This update covers 9 crystals of space group Cm, with the density and effective hole mass of each calculated with PBEsol in VASP.

```
crystal,density (g/cm³),hole mass (mₑ)
Cd7HgSe8,5.927,0.112
CsNa3Se6,4.113,1.363
Si2GeSn3N8,6.431,0.689
Al3SbAs2,3.916,0.216
Al4Ga2Sb5As,4.599,0.135
Ca2Mg3CdSb4,4.490,0.186
Al7Ga2As6P3,3.650,0.235
ScInO3,5.489,2.977
Y2Tl2TeS3,6.249,0.537
```

Across these crystals, the effective hole mass does not follow the density in any obvious direction. Whether all of these crystals can be made is not something these calculations tell us, and some are known only on paper.